## Calculated net spin moment per atom and degree of spin polarisation near the Fermi level for crystals that contain ruthenium

For 8 crystals that contain ruthenium, net spin moment per atom and degree of spin polarisation near the Fermi level were calculated with RPBE using GPAW 26.7.0 and are tabulated below. Before these calculations, each structure was relaxed with PBE. The formula alone gives the mean atomic mass. It is not a calculated result.

| crystal | net moment per atom (μB) | mean atomic mass (u) | degree of spin polarisation (%) |
|---|---|---|---|
| NiRu (P3m1) | 0.1 | 80 | 11 |
| Ba2TaRuO6 (P4/mmm) | 0.1 | 65 | 39 |
| LaRu3Pb2 (P6/mmm) | 0.2 | 143 | 24 |
| Sr2RuSnO6 (C2/m) | 0.2 | 49 | 100 |
| SrRuO3 (I4/mcm) | 0.4 | 47 | 38 |
| CoRu2 (CdI2 type) | 0.4 | 87 | 6 |
| Co2RuSi (Heusler) | 1.0 | 62 | 49 |
| Fe2NiRu (P4/mmm) | 1.7 | 68 | 25 |

On the whole, the mean atomic mass is lower where the degree of spin polarisation near the Fermi level is higher. Compared with SrRuO3, Co2RuSi has the higher degree of spin polarisation near the Fermi level (49 % against 38 %), yet its mean atomic mass of 62 u is higher than the 47 u of SrRuO3. For the 3 crystals that contain oxygen, the degree of spin polarisation near the Fermi level averages 59 %. The remaining crystals average 23 %.